Worked example: the maximum atomic spin moment, density of states near the Fermi level and work function of films with (110) faces

We begin with a table of 19 films with (110) faces. It shows the maximum atomic spin moment, density of states near the Fermi level and work function of each crystal, calculated in VASP with PBEsol. Before these calculations were made, the structures were relaxed with PBE.

| crystal | crystal structure | film | max. spin moment of an atom (μB) | DOS within 0.2 eV of the Fermi level (states/eV per atom) | work function (eV) |
|---|---|---|---|---|---|
| Li3Al2Fe3(110) | – | 8 Å, Li at the surface | 2.161 | 0.8 | 3.5 |
| AlFe3(110) | – | 8 Å, Fe at the surface | 2.501 | 1.0 | 4.8 |
| V3Al2Fe5(110) | – | 10 Å, Al at the surface | 1.044 | 0.6 | 4.8 |
| Fe3Co2(110) | – | 10 Å, Co at the surface | 2.541 | 1.0 | 4.9 |
| Fe3C2(110) | I4/mmm | 8.0 Å | 2.176 | 0.7 | 5.0 |
| MnAl2Ni(110) | P4/mmm | 5.9 Å | 3.107 | 0.8 | 4.7 |
| FeCo(110) | CsCl type | 6.0 Å | 2.865 | 0.8 | 4.9 |
| Fe2CoAg(110) | Pmmm | 8.6 Å | 2.795 | 1.1 | 4.8 |
| CoMoSi(110) | half-Heusler | 3.9 Å | 0.168 | 1.1 | 4.7 |
| Al2Fe3Ru3(110) | – | 8 Å, Ru at the surface | 2.322 | 1.1 | 4.8 |
| Mn2ZnAl(110) | P4/mmm | 7.7 Å | 3.226 | 0.9 | 4.5 |
| CoNiPt2(110) | Pmmm | 8.7 Å | 2.004 | 1.3 | 5.4 |
| FeRh(110) | CsCl type | 6.4 Å | 3.228 | 0.9 | 4.9 |
| Al2CoRh(110) | P4/mmm | 6.2 Å | 0.274 | 0.6 | 4.9 |
| FeRu(110) | CsCl type | 10.5 Å | 2.856 | 1.5 | 4.9 |
| TiNb(110) | – | 9 Å, Ti at the surface | 0.512 | 1.8 | 4.1 |
| Ti2AlHg(110) | – | 8 Å, Hg at the surface | 0.156 | 1.2 | 4.3 |
| FeMo(110) | – | 9 Å, Fe at the surface | 2.584 | 1.1 | 4.4 |
| CoSi(110) | CsCl type | 5.9 Å | 0.222 | 0.7 | 5.0 |

For the crystals listed, maximum atomic spin moment and work function appear to be unrelated. The 11 crystals that contain iron have a mean maximum atomic spin moment of 2.461 μB, while the others have a mean of 1.209 μB.